# Calculation of band gap and effective electron mass for crystals that contain selenium

Below, 10 crystals that contain selenium are listed together with their band gap and effective electron mass, which were obtained from PBE calculations in VASP.

| crystal | structure | band gap (eV) | electron mass (mₑ) |
|---|---|---|---|
| Zn3CdSe4 | R3m | 0.7 | 0.1 |
| Zn3CdTe2SeS | Cm | 0.7 | 0.1 |
| Zn6TeSe5 | P3m1 | 0.4 | 0.1 |
| Zn2Cd2HgSeS4 | Cm | 0.7 | 0.1 |
| MgZnCd2Se4 | Pm | 1.0 | 0.1 |
| KNa3Se2 | C2/m | 1.5 | 0.2 |
| Ag3BiSe3 | R3c | 0.6 | 0.4 |
| Ba4Se3O | Pm-3m | 1.4 | 0.4 |
| CdPb6Te5Se2 | R3m | 0.7 | 0.6 |
| Rb4MoSe4 | P-43m | 0.3 | 0.9 |

The band gap ranges from 0.3 eV for Rb4MoSe4 to 1.5 eV for KNa3Se2. The values show no evident connection between the band gap and the effective electron mass.